The table below lists the mean nearest-neighbour distance and density of 7 crystals of space group I4_1/amd that contain oxygen, as calculated with PBEsol in ABINIT. The column of mean atomic masses was derived from the formulas, not from the calculations.

```
crystal  mean nearest-neighbour distance (Å)  mean atomic mass (u)  density (g/cm³)
ZrO2                                   2.064                  41.1              4.8
HfO2                                   2.047                  70.2              8.5
NbO2                                   2.001                  41.6              5.9
TiO2                                   1.927                  26.6              3.9
GeO2                                   1.875                  34.9              5.5
YVO4                                   1.803                  34.0              4.3
LuAsO4                                 1.786                  52.3              6.9
```

At one end of the range lies ZrO2, whose mean nearest-neighbour distance of 2.064 Å is the largest in the table. At the other end lies LuAsO4, with 1.786 Å. No clear relation between the mean nearest-neighbour distance and the mean atomic mass can be seen in this table.